Crystals that contain oxygen: calculated band gap, density and formation energy

Here we give the band gap, density and formation energy for 14 crystals that contain oxygen. These are calculated values, obtained with r2SCAN+rVV10 in VASP 6.6.1.

| crystal | band gap (eV) | density (g/cm³) | formation energy (eV/atom) |
|---|---|---|---|
| LaScAl2O6 (P-3m1) | 4.00 | 4.71 | −3.4681 |
| ZrHfTiGeO8 (P222) | 3.33 | 6.99 | −3.2924 |
| LiNbO3 (P4mm) | 2.24 | 3.84 | −2.6492 |
| B2O3 (P3_121) | 7.39 | 2.61 | −2.6068 |
| MgScNO (P4/mmm) | 1.25 | 3.91 | −2.6064 |
| HfTeO (P3m1) | 0.00 | 9.01 | −2.0837 |
| LiGaO2 (P4mm) | 0.52 | 3.49 | −1.7480 |
| CO2 (R-3c) | 7.20 | 1.86 | −1.3526 |
| NaTlO2 (R-3m) | 1.04 | 8.14 | −1.3051 |
| GeO (Cmce) | 2.07 | 5.04 | −1.0834 |
| BiO2 (I4_1/amd) | 0.00 | 7.64 | −1.0801 |
| Cd2CuSn3O6 (P4mm) | 0.00 | 6.36 | −1.0586 |
| GeSnI2O2 (P4mm) | 0.00 | 5.99 | −0.9645 |
| ZnCdCuO3 (P4mm) | 0.00 | 6.37 | −0.8732 |

At the two ends of the formation energy range stand ZnCdCuO3, at the top with −0.8732 eV/atom, and LaScAl2O6, at the bottom with −3.4681 eV/atom. There is a general trend for the formation energy to fall as the band gap rises, although it does not hold for every crystal.

GeO goes against the trend when set beside HfTeO. Its band gap is larger, 2.07 eV against 0.00 eV, while its formation energy is higher, −1.0834 eV/atom against −2.0837 eV/atom. Likewise, CO2 has a larger band gap than LiNbO3 (7.20 eV and 2.24 eV), and yet the formation energy is higher for CO2, with −1.3526 eV/atom as opposed to −2.6492 eV/atom for LiNbO3.